We calculate the c-axis phonon-limited resistivity at 300 K, electron–phonon coupling constant and c-axis product of resistivity and mean free path of 9 crystals of space group I4_1/amd with r2SCAN, running the unnamed code, and collect the results in this table.

```
crystal,c-axis phonon-limited resistivity at 300 K (μΩ cm),electron–phonon coupling λ,c-axis product of resistivity and mean free path (×10⁻¹⁶ Ω m²)
NbAl,14,0.398,8.3
TaB2,10,0.765,6.7
LaGa2,65,0.825,17.0
Sc2N,77,0.563,16.8
NbB2,10,0.692,6.7
TiAl,22,0.189,18.1
MoB2,56,1.550,10.2
Sc2O,40,0.277,20.6
Si,10,0.865,6.4
```

The c-axis phonon-limited resistivity at 300 K and the c-axis product of resistivity and mean free path tend to rise together: a higher c-axis phonon-limited resistivity at 300 K usually comes with a larger c-axis product of resistivity and mean free path. Sc2N breaks the pattern relative to Sc2O. Its c-axis phonon-limited resistivity at 300 K is higher (77 μΩ cm against 40 μΩ cm), while its c-axis product of resistivity and mean free path is smaller (16.8 ×10⁻¹⁶ Ω m² against 20.6 ×10⁻¹⁶ Ω m²).